The table below covers 6 crystals that contain lanthanum and gives the minimum optical phonon frequency, minimum direct gap and elastic constant C44 of each. PBEsol calculations in SIESTA 5.4.2 supply every value.

| crystal | min. optical phonon at Γ (cm⁻¹) | minimum direct gap (eV) | C44 (GPa) |
|---|---|---|---|
| Sr2LaTaO6 (R-3) | 84.5 | 3.9 | 33.51 |
| LaScO3 (P3m1) | 139.3 | 3.8 | 72.85 |
| La2Br3F3 (P-6) | 55.9 | 3.5 | 6.35 |
| La2Br3Cl3 (P-6) | 75.4 | 3.4 | 25.15 |
| La2I3Br3 (P-6) | 61.9 | 2.5 | 24.20 |
| LaAlPbO4 (I4mm) | 74.8 | 2.4 | 57.17 |

At 72.85 GPa, the elastic constant C44 of LaScO3 is the highest in the table. La2Br3F3 sits at the other end with 6.35 GPa. In most cases, a crystal whose minimum optical phonon frequency is higher also has a higher elastic constant C44.

The tendency does not hold for Sr2LaTaO6 and LaAlPbO4. Although Sr2LaTaO6 has a higher minimum optical phonon frequency (84.5 cm⁻¹, against 74.8 cm⁻¹ for LaAlPbO4), its elastic constant C44 of 33.51 GPa is lower than the 57.17 GPa of LaAlPbO4. The 3 crystals that contain oxygen have a mean elastic constant C44 of 54.51 GPa. The others average 18.57 GPa. La2Br3Cl3 and LaAlPbO4 have nearly the same minimum optical phonon frequency (75.4 cm⁻¹ and 74.8 cm⁻¹) but clearly different elastic constants C44 (25.15 GPa and 57.17 GPa).